We calculated the band gaps of 11 crystals of space group R3m at the RPBE level with GPAW. The values are listed in the table below. The crystal structures had previously been relaxed with PBE. The mean atomic mass listed in the table is not a calculated quantity but follows directly from the chemical formula.

| crystal | band gap (eV) | mean atomic mass (u) |
|---|---|---|
| ZnCdTe2 | 0.764 | 108 |
| TaAu3Se3S | 0.505 | 130 |
| TiTaVC | 0.000 | 73 |
| TiTaAlC | 0.000 | 67 |
| ZnPbSeS | 1.160 | 96 |
| ZnHgSeS | 0.363 | 94 |
| VGaGeC | 0.000 | 51 |
| Al2SbP | 0.430 | 52 |
| VAu3Se3S | 0.502 | 114 |
| NbAu3Se3S | 0.558 | 119 |
| ZnCd3TeSe3 | 0.651 | 96 |

The band gap and the mean atomic mass are positively correlated in this set, in that a larger band gap usually goes together with a higher mean atomic mass. ZnPbSeS and TaAu3Se3S provide a counterexample. The band gap of ZnPbSeS is larger (1.160 eV against 0.505 eV), but the mean atomic mass of ZnPbSeS is lower (96 u against 130 u). The values VAu3Se3S 0.502 eV, NbAu3Se3S 0.558 eV, TaAu3Se3S 0.505 eV show that the band gap changes non-monotonically as the varying element descends its group. These results do not establish that every crystal considered can be produced, and a number of them remain purely hypothetical.